**Calculated values of gap between filled and empty levels and maximum atomic spin moment across indium-doped crystals**

What follows is a table of gap between filled and empty levels and maximum atomic spin moment for 6 indium-doped crystals, computed with the unnamed plane-wave code at the HSE06 level. The crystal structures used here had already been relaxed with PBEsol before these calculations were run.

| crystal | crystal structure | defect | gap between filled and empty levels (eV) | max. spin moment of an atom (μB) |
|---|---|---|---|---|
| SiC | zinc blende | In-doped, cell of 54 atoms | 0.00 | 0.1 |
| SiGeSn2O8 | P2 | In-doped, cell of 48 atoms | 0.12 | 0.2 |
| HfGeO4 | F-43m | In-doped, cell of 24 atoms | 0.38 | 0.3 |
| HfTi3O8 | C222 | In-doped, cell of 36 atoms | 1.52 | 0.7 |
| ZrHf3O8 | Pmm2 | In-doped, cell of 24 atoms | 0.23 | 0.2 |
| La2Ti2O7 | Cmc2_1 | In-doped, cell of 44 atoms | 1.85 | 0.5 |

Among the crystals listed, the largest gap between filled and empty levels belongs to In-doped La2Ti2O7 (1.85 eV) and the smallest gap between filled and empty levels to In-doped SiC (0.00 eV). The gaps between filled and empty levels and maximum atomic spin moments in the table broadly rise together, so that a crystal with a larger gap between filled and empty levels usually also has a larger maximum atomic spin moment. An example that runs the other way is In-doped La2Ti2O7, whose gap between filled and empty levels of 1.85 eV is larger than the 1.52 eV of In-doped HfTi3O8, while its maximum atomic spin moment, 0.5 μB, is smaller than the 0.7 μB found for In-doped HfTi3O8.